Computed density of states near the Fermi level and density across crystals that contain cobalt

This brief covers 7 crystals that contain cobalt. Their density of states near the Fermi level and density were calculated with r2SCAN+rVV10, run in VASP. The mean atomic mass is not a calculated result but follows from the formula.

<table>
<tr><th>crystal</th><th>structure</th><th>DOS within 0.2 eV of the Fermi level (states/eV per atom)</th><th>density (g/cm³)</th><th>mean atomic mass (u)</th></tr>
<tr><td>CoPt3Si3Ge</td><td>Pm</td><td>0.27</td><td>11.572</td><td>100</td></tr>
<tr><td>HfCo2Si2</td><td>I4/mmm</td><td>0.43</td><td>9.026</td><td>71</td></tr>
<tr><td>MnCo2Ge</td><td>Heusler</td><td>0.32</td><td>8.920</td><td>61</td></tr>
<tr><td>Zr3CoNi2Si3</td><td>P3m1</td><td>0.54</td><td>6.004</td><td>59</td></tr>
<tr><td>TiCo</td><td>CsCl type</td><td>0.61</td><td>6.694</td><td>53</td></tr>
<tr><td>TiCo</td><td>WC type</td><td>1.23</td><td>6.702</td><td>53</td></tr>
<tr><td>CoNiSi4</td><td>P4/mmm</td><td>0.17</td><td>5.061</td><td>38</td></tr>
</table>

Where the density is higher, the mean atomic mass is mostly higher too. Compare TiCo (WC type) with Zr3CoNi2Si3: the density is 6.702 g/cm³ against 6.004 g/cm³, so higher for TiCo (WC type), while the mean atomic mass of TiCo (WC type) is lower, 53 u against 59 u. Although the atoms of Zr3CoNi2Si3 are heavier, each occupies 16.42 Å³, against 13.23 Å³ in TiCo (WC type). Since density is mean atomic mass divided by volume per atom, that makes Zr3CoNi2Si3 the less dense. CoPt3Si3Ge has the highest density (11.572 g/cm³), while CoNiSi4 has the lowest density (5.061 g/cm³).